Here we collect calculated values of the basal-plane lattice thermal conductivity at 300 K, density, minimum optical phonon frequency and maximum zone-centre phonon frequency without LO shift for 11 crystals of space group P3m1. Every value comes from r2SCAN calculations run in the unnamed plane-wave code.

\begin{tabular}{lrrrr}
\hline
crystal & basal-plane lattice thermal conductivity at 300 K (W/(m K)) & density (g/cm³) & min. optical phonon at Γ (cm⁻¹) & max. phonon at Γ, no LO shift (cm⁻¹) \\
\hline
In6SbAs3P2 & 14.8 & 5.303 & 27 & 319.9 \\
Al2GaInSb4 & 19.2 & 4.909 & 33 & 323.9 \\
HgZnTe2 & 2.0 & 6.778 & 26 & 168.8 \\
Zn6Te3Se2S & 8.3 & 5.323 & 29 & 312.4 \\
AlGaSbAs & 24.8 & 4.703 & 42 & 363.6 \\
Zn2CdSe3 & 6.5 & 5.381 & 26 & 238.8 \\
GaInSbP & 9.3 & 5.110 & 41 & 311.9 \\
In2SbAs & 12.2 & 5.561 & 36 & 203.7 \\
Cd3Te2S & 3.9 & 5.439 & 26 & 262.0 \\
Mg3Zn3Se2S4 & 14.5 & 3.459 & 35 & 404.5 \\
Cd5HgTe4Se2 & 1.9 & 5.981 & 17 & 184.9 \\
\hline
\end{tabular}

The highest density in the table belongs to HgZnTe2, at 6.778 g/cm³, and the lowest to Mg3Zn3Se2S4, at 3.459 g/cm³. There is a tendency, rather than a strict rule, for a higher maximum zone-centre phonon frequency without LO shift to accompany a lower density. Compare In6SbAs3P2 with GaInSbP. The maximum zone-centre phonon frequency without LO shift is 319.9 cm⁻¹ for In6SbAs3P2 and 311.9 cm⁻¹ for GaInSbP, so In6SbAs3P2 has the higher maximum zone-centre phonon frequency without LO shift, but its density is higher: 5.303 g/cm³ against 5.110 g/cm³. Averaged over the 4 crystals that contain tellurium, the density is 5.880 g/cm³. For the remaining crystals it is 4.918 g/cm³.